CP2K 2026.2 calculations with PBE provided the density, effective hole mass, mean nearest-neighbour distance and effective electron mass of the 7 crystals of four elements in the table.

| crystal | structure | density (g/cm³) | hole mass (mₑ) | mean nearest-neighbour distance (Å) | electron mass (mₑ) |
|---|---|---|---|---|---|
| Zn3Cd4Te6Se | R3m | 5.415 | 0.2 | 2.7224 | 0.05 |
| Cd8Te3Se2S3 | Pm | 5.134 | 0.1 | 2.6714 | 0.05 |
| AlGa2AsP2 | I-4m2 | 3.832 | 0.2 | 2.4107 | 0.11 |
| Ge2SnS4O2 | P1 | 3.429 | 1.0 | 2.0234 | 0.41 |
| Sr3HfSnO7 | I4mm | 6.215 | 1.4 | 2.1981 | 0.44 |
| Y2Sc3GaN6 | R3 | 4.419 | 0.6 | 2.1009 | 0.64 |
| ScGaBN3 | P-3m1 | 4.175 | 1.1 | 1.8274 | 0.99 |

Zn3Cd4Te6Se has the largest mean nearest-neighbour distance in the table, 2.7224 Å. The smallest value, 1.8274 Å, belongs to ScGaBN3. Where the effective electron mass is larger, the mean nearest-neighbour distance is mostly smaller. Sr3HfSnO7 and Ge2SnS4O2 are one exception. Sr3HfSnO7 has the larger effective electron mass of the two, 0.44 mₑ compared with 0.41 mₑ, while its mean nearest-neighbour distance, 2.1981 Å, is larger than that of Ge2SnS4O2, 2.0234 Å.